Computed change in volume per atom and substitution energy of nitrogen-doped crystals

The table lists the change in volume per atom and substitution energy of 11 nitrogen-doped crystals, calculated with PBEsol in the unnamed plane-wave code.

```
crystal    crystal structure                                                               defect  change in volume (%)  substitution energy (eV)
In2Ni3Se2               R-3m                                            N-doped, cell of 28 atoms                  −2.5                     1.499
CaC2                    C2/m                                            N-doped, cell of 24 atoms                  −1.5                    −1.714
OsS2                    Pa-3                                            N-doped, cell of 48 atoms                  −1.1                     3.267
CaNi4O8                 R-3m                                            N-doped, cell of 26 atoms                  −0.6                     2.670
SiGe                   P-6m2  N-doped, +0.8% biaxial strain in the (0001) plane, cell of 36 atoms                  −0.5                     1.603
Cr23C6                 Fm-3m                                            N-doped, cell of 29 atoms                  −0.3                    −0.458
CsOs2O6                Fd-3m                                            N-doped, cell of 36 atoms                  −0.1                     2.190
Ti2O               CdI2 type                                            N-doped, cell of 27 atoms                   0.2                     1.332
LiNbO3                   R-3                                            N-doped, cell of 40 atoms                   0.4                     5.401
Ba2ZrTiO6              Fm-3m                                            N-doped, cell of 40 atoms                   0.5                     5.458
AcH2                fluorite                                            N-doped, cell of 48 atoms                   0.9                    −0.839
```

In this table, the substitution energy and the change in volume per atom vary largely independently of each other. The 5 crystals that contain oxygen have a mean change in volume per atom of 0.1 %, compared with −0.8 % for the others. The defects carry no charge, and their energies assume exchange of atoms with the pure elements.